The table lists the change in volume per atom, distance to the site's neighbours and substitution energy of 9 point defects in crystals that contain aluminium, calculated with SevenNet-l3i5 in SevenNet.

<table>
<tr><th>crystal</th><th>crystal structure</th><th>defect</th><th>change in volume (%)</th><th>mean distance to neighbours (Å)</th><th>substitution energy (eV)</th></tr>
<tr><td>NbAl3</td><td>I4/mmm</td><td>Zr-doped, cell of 36 atoms</td><td>1.033</td><td>2.89</td><td>-0.194</td></tr>
<tr><td>AlIn5As6</td><td>Cm</td><td>Zn-doped, cell of 24 atoms</td><td>-2.215</td><td>2.50</td><td>-0.127</td></tr>
<tr><td>AlInO2</td><td>P6_3/mmc</td><td>Pt-doped, cell of 32 atoms</td><td>-1.595</td><td>2.25</td><td>-0.031</td></tr>
<tr><td>AlInAsP</td><td>R3m</td><td>Sn-doped, cell of 28 atoms</td><td>-0.049</td><td>2.59</td><td>0.409</td></tr>
<tr><td>Al3InAs4</td><td>I4/mmm</td><td>Si-doped, cell of 32 atoms</td><td>-0.417</td><td>2.49</td><td>0.462</td></tr>
<tr><td>AlGa2Sb3</td><td>P3m1</td><td>Be-doped, cell of 24 atoms</td><td>-3.323</td><td>2.49</td><td>0.515</td></tr>
<tr><td>AlGaInP3</td><td>P3m1</td><td>Zn-doped, cell of 24 atoms</td><td>-0.190</td><td>2.42</td><td>0.878</td></tr>
<tr><td>Al4CO4</td><td>Cmc2_1</td><td>N-doped, cell of 36 atoms</td><td>0.842</td><td>1.83</td><td>4.121</td></tr>
<tr><td>AlAgO2</td><td>P6_3/mmc</td><td>N-doped, cell of 32 atoms</td><td>0.237</td><td>1.98</td><td>4.771</td></tr>
</table>

The substitution energy is mostly lower where the distance to the site's neighbours is larger, though not in every case. The tendency does not hold for Be-doped AlGa2Sb3 and Pt-doped AlInO2. The distance to the site's neighbours of Be-doped AlGa2Sb3 is larger, 2.49 Å against 2.25 Å, but its substitution energy, 0.515 eV, is higher than that of Pt-doped AlInO2, -0.031 eV. The largest distance to the site's neighbours in the table belongs to Zr-doped NbAl3, at 2.89 Å. The smallest distance to the site's neighbours belongs to N-doped Al4CO4, at 1.83 Å. Crystals that contain oxygen, 3 in number, average a distance to the site's neighbours of 2.02 Å. The rest average 2.56 Å.

Only neutral defects are treated, and atoms removed or added are taken from or given to the pure elements.